# Maximum shift of a host atom and outward shift of the neighbours of germanium vacancies in crystals that contain germanium

The table gives the maximum shift of a host atom and outward shift of the neighbours calculated for 8 germanium vacancies in crystals that contain germanium. The calculations were performed with tblite at the GFN1-xTB level.

```json
[
  {"crystal": "GeSn", "crystal structure": "P3m1", "defect": "Ge vacancy (site 3 of 4), cell of 31 atoms", "max. shift of a host atom (Å)": 0.8, "mean outward shift of neighbours (Å)": -0.69},
  {"crystal": "SiGe5Sn2", "crystal structure": "P3m1", "defect": "Ge vacancy (site 5 of 5), −2.4% biaxial strain in the (0001) plane, cell of 31 atoms", "max. shift of a host atom (Å)": 2.3, "mean outward shift of neighbours (Å)": -0.55},
  {"crystal": "SiGe3Sn2", "crystal structure": "P3m1", "defect": "Ge vacancy (next to 1 Ge and 3 Sn), cell of 23 atoms", "max. shift of a host atom (Å)": 0.6, "mean outward shift of neighbours (Å)": -0.42},
  {"crystal": "Si5Ge3", "crystal structure": "R3m", "defect": "Ge vacancy (site 3 of 3), cell of 31 atoms", "max. shift of a host atom (Å)": 0.2, "mean outward shift of neighbours (Å)": -0.16},
  {"crystal": "SiGe6", "crystal structure": "R-3m", "defect": "Ge vacancy (site 5 of 6), cell of 55 atoms", "max. shift of a host atom (Å)": 2.3, "mean outward shift of neighbours (Å)": -0.64},
  {"crystal": "Si3Ge4Sn", "crystal structure": "Pm", "defect": "Ge vacancy (next to 3 Ge and 1 Si), cell of 31 atoms", "max. shift of a host atom (Å)": 2.0, "mean outward shift of neighbours (Å)": -0.59},
  {"crystal": "SiGe7", "crystal structure": "P-43m", "defect": "Ge vacancy (next to 4 Ge), cell of 63 atoms", "max. shift of a host atom (Å)": 0.2, "mean outward shift of neighbours (Å)": -0.21},
  {"crystal": "SiGe15", "crystal structure": "Pm", "defect": "Ge vacancy (site 2 of 15), cell of 31 atoms", "max. shift of a host atom (Å)": 0.1, "mean outward shift of neighbours (Å)": -0.11}
]
```

Crystals with a larger outward shift of the neighbours tend to have a smaller maximum shift of a host atom. Contrary to this tendency, the Ge vacancy in SiGe5Sn2 has a larger outward shift of the neighbours than the Ge vacancy in GeSn (−0.55 Å against −0.69 Å), while its maximum shift of a host atom is larger (2.3 Å against 0.8 Å).